For 10 crystals that contain mercury, this entry gives minimum direct gaps as obtained from r2SCAN calculations in GPAW 26.7.0. Relaxed structures served as input, obtained beforehand with PBE. The column of mean atomic masses is taken from the formulas and not from the calculations.

```
crystal     structure  mean atomic mass (u)  minimum direct gap (eV)
GaHgS2Cl         P2/m                    74                     1.28
MgHgTeSe          R3m                   108                     0.33
Cs2CdHgF6       Fm-3m                    69                     2.48
HgSO4           F-43m                    49                     2.39
BaHg2SnSe4       I222                   122                     0.34
Cs2CdHgCl6      Fm-3m                    79                     1.12
ZnHgS2           P3m1                    83                     0.80
MgHgS2           P3m1                    72                     1.18
HgZnTe2         P-4m2                   130                     0.42
Hg3Cl2O2       P2_1/c                   101                     0.67
```

The minimum direct gap and the mean atomic mass mostly move in opposite directions in this table. Against the trend, HgZnTe2 combines a larger minimum direct gap than MgHgTeSe (0.42 eV versus 0.33 eV) with a higher mean atomic mass (130 u versus 108 u). In this set the minimum direct gap is largest for Cs2CdHgF6 (2.48 eV) and smallest for MgHgTeSe (0.33 eV).